## Elastic constant C44, effective hole mass and effective electron mass of crystals that contain magnesium

We calculate the elastic constant C44, effective hole mass and effective electron mass of 10 crystals that contain magnesium with PBEsol, using VASP 6.6.1, and collect the results in the table below.

```json
[
  {"crystal": "MgZnAl4S8 (F-43m)", "C44 (GPa)": 58.5, "hole mass (mₑ)": 0.694, "electron mass (mₑ)": 0.403},
  {"crystal": "Mg2HfTiO6 (P4/mmm)", "C44 (GPa)": 59.3, "hole mass (mₑ)": 1.613, "electron mass (mₑ)": 0.276},
  {"crystal": "Mg3Te2Se (P-3m1)", "C44 (GPa)": 37.3, "hole mass (mₑ)": 0.315, "electron mass (mₑ)": 0.234},
  {"crystal": "Mg3SbH3 (Pm-3m)", "C44 (GPa)": 19.8, "hole mass (mₑ)": 0.564, "electron mass (mₑ)": 0.231},
  {"crystal": "Mg4TeSe3 (P-43m)", "C44 (GPa)": 20.6, "hole mass (mₑ)": 0.463, "electron mass (mₑ)": 0.210},
  {"crystal": "Mg3Se2S (P3m1)", "C44 (GPa)": 13.6, "hole mass (mₑ)": 0.575, "electron mass (mₑ)": 0.207},
  {"crystal": "Mg4HgS5 (R3m)", "C44 (GPa)": 15.8, "hole mass (mₑ)": 0.448, "electron mass (mₑ)": 0.205},
  {"crystal": "MgBeSe2 (P3m1)", "C44 (GPa)": 16.6, "hole mass (mₑ)": 0.529, "electron mass (mₑ)": 0.205},
  {"crystal": "MgZnAsI (P3m1)", "C44 (GPa)": 5.6, "hole mass (mₑ)": 0.369, "electron mass (mₑ)": 0.156},
  {"crystal": "MgZnSe2 (I-42d)", "C44 (GPa)": 29.1, "hole mass (mₑ)": 0.350, "electron mass (mₑ)": 0.143}
]
```

Of all crystals in the table, Mg2HfTiO6 has the highest elastic constant C44 (59.3 GPa) and MgZnAsI the lowest (5.6 GPa). Most crystals that have a higher elastic constant C44 also show a larger effective electron mass. The tendency does not hold for MgZnSe2 and Mg3Se2S. With 29.1 GPa against 13.6 GPa, MgZnSe2 has the higher elastic constant C44, yet its effective electron mass (0.143 mₑ) is smaller than that of Mg3Se2S (0.207 mₑ). MgZnAl4S8 and Mg2HfTiO6 show that a similar elastic constant C44 (58.5 GPa and 59.3 GPa) can go with clearly different effective electron masses (0.403 mₑ and 0.276 mₑ).